### On the maximum zone-centre phonon frequency without LO shift, formation energy, mean nearest-neighbour distance and minimum optical phonon frequency of crystals of four elements

The following table contains the maximum zone-centre phonon frequency without LO shift, formation energy, mean nearest-neighbour distance and minimum optical phonon frequency of 8 crystals of four elements. These values were obtained by calculation with PBEsol, run in the unnamed code.

```
crystal     structure  max. phonon at Γ, no LO shift (cm⁻¹)  formation energy (eV/atom)  mean nearest-neighbour distance (Å)  min. optical phonon at Γ (cm⁻¹)
YInPt2P        P4/nmm                                348.74                      -0.783                                 2.63                               28
Ti3NbSi3Ge         Pm                                398.25                      -0.541                                 2.58                               54
SrPtS2O          Cmcm                                544.47                      -1.069                                 2.37                             -134
In2CuAgS4         I-4                                315.36                      -0.476                                 2.36                               49
Y2GaInN4          R3m                                587.64                      -0.850                                 2.31                               21
ScBAsP            R3m                                613.96                      -0.194                                 2.14                               19
Mg2MnZnO4        P4mm                                547.21                      -2.004                                 2.11                              114
BaBiAsO6         P312                                633.84                      -1.618                                 1.98                               90
```

Of the crystals in the table, YInPt2P had the largest mean nearest-neighbour distance, at 2.63 Å, and BaBiAsO6 the smallest, at 1.98 Å. Crystals with a larger mean nearest-neighbour distance tended to have a lower maximum zone-centre phonon frequency without LO shift. One exception was Ti3NbSi3Ge, whose mean nearest-neighbour distance of 2.58 Å was larger than the 2.36 Å of In2CuAgS4, while its maximum zone-centre phonon frequency without LO shift, 398.25 cm⁻¹, was higher than that of In2CuAgS4, 315.36 cm⁻¹. The maximum zone-centre phonon frequency without LO shift of SrPtS2O was 544.47 cm⁻¹ and that of In2CuAgS4 was 315.36 cm⁻¹, a clear difference, while their mean nearest-neighbour distance was nearly equal at 2.37 Å and 2.36 Å. Negative entries in the phonon table marked imaginary frequencies. Where one appeared, the structure was not stable in the form that had been computed.